## Crystals of space group P2/c that contain silicon: formation energy and lattice parameter b

With CP2K, the formation energy and lattice parameter b were computed at the PBE level for 6 crystals of space group P2/c that contain silicon, which are collected in the following table.

```
crystal  formation energy (eV/atom)  b (Å)
HfWSi4                      -0.3452  8.715
LaSiGe                      -0.6278  6.173
HfTiSi4                     -0.5238  8.743
TiTaSi4                     -0.4946  8.617
ZrHfSi4                     -0.5508  8.953
HfTaSi4                     -0.4926  8.759
```

At the upper end of the range of lattice parameter b lies ZrHfSi4 with 8.953 Å. At the lower end lies LaSiGe with 6.173 Å. The formation energy and the lattice parameter b appear to be unrelated for the crystals listed here.